Calculated maximum shift of a host atom, defect formation energy and density of states near the Fermi level for point defects in crystals that contain tungsten

The table lists maximum shift of a host atom, defect formation energy and density of states near the Fermi level for 9 point defects in crystals that contain tungsten. All values were calculated with PBEsol in GPAW 26.7.0.

| crystal | crystal structure | defect | max. shift of a host atom (Å) | defect formation energy (eV) | DOS within 0.4 eV of the Fermi level (states/eV per atom) |
|---|---|---|---|---|---|
| WMoB4 | P-3m1 | Mo vacancy, cell of 47 atoms | 0.08 | 3.32 | 0.3 |
| WMoC2 | Pmm2 | Mo vacancy, cell of 31 atoms | 0.11 | 6.55 | 0.3 |
| Al10WMo | P312 | W-on-Al antisite (site 2 of 5), cell of 36 atoms | 0.05 | 0.95 | 0.3 |
| WMoSi3Ge | P4mm | W-on-Ge antisite, cell of 24 atoms | 0.02 | 2.86 | 0.3 |
| Ta2W2Si5Ge3 | Pm | Ta vacancy (next to 3 Ge and 7 Si), cell of 23 atoms | 0.19 | 3.47 | 0.3 |
| NbWC2 | P-6m2 | W-on-Nb antisite, cell of 32 atoms | 0.04 | 1.40 | 0.4 |
| NbWS4 | – | S vacancy (next to 2 Nb and 1 W), sheet, cell of 35 atoms | 0.09 | 2.94 | 0.5 |
| W7Mo | P-4m2 | W-on-Mo antisite, cell of 32 atoms | 0.01 | −0.08 | 0.5 |
| ReW3 | Pm-3n | Re vacancy, cell of 31 atoms | 0.05 | 3.97 | 0.7 |

The trend is positive. A higher defect formation energy usually comes with a larger maximum shift of a host atom. Compare the Re vacancy in ReW3 with the S vacancy in NbWS4. The defect formation energy of the Re vacancy in ReW3 is higher, at 3.97 eV against 2.94 eV. The maximum shift of a host atom of the Re vacancy in ReW3 is smaller, at 0.05 Å against 0.09 Å. This breaks the trend. For maximum shift of a host atom, the Ta vacancy in Ta2W2Si5Ge3 leads with 0.19 Å. The W-on-Mo antisite in W7Mo comes last with 0.01 Å. The defects carry no charge. The energies assume atoms are exchanged with the pure elements.